## Net spin moment per atom, lattice parameter c and density of crystals of space group R-3c that contain oxygen

In this exercise we look at 9 crystals of space group R-3c that contain oxygen. For each one, the net spin moment per atom, lattice parameter c and density were calculated with PBE, using the unnamed plane-wave code.

| crystal | net moment per atom (μB) | c (Å) | density (g/cm³) |
|---|---|---|---|
| Gd2O3 | 2.80 | 15.37 | 7.7 |
| FeCO3 | 0.80 | 15.32 | 3.9 |
| ScMnO3 | 0.80 | 13.02 | 4.6 |
| YMnO3 | 0.80 | 13.01 | 5.6 |
| LaMnO3 | 0.80 | 13.44 | 6.6 |
| LaFeO3 | 0.65 | 13.30 | 6.9 |
| LaCoO3 | 0.26 | 13.12 | 7.2 |
| Ni2O3 | 0.20 | 13.28 | 6.0 |
| CoCO3 | 0.00 | 15.06 | 4.1 |

Comparing net spin moment per atom with density, we find no clear relation between the two in this table. The largest net spin moment per atom in the table belongs to Gd2O3 (2.80 μB). The smallest belongs to CoCO3 (0.00 μB).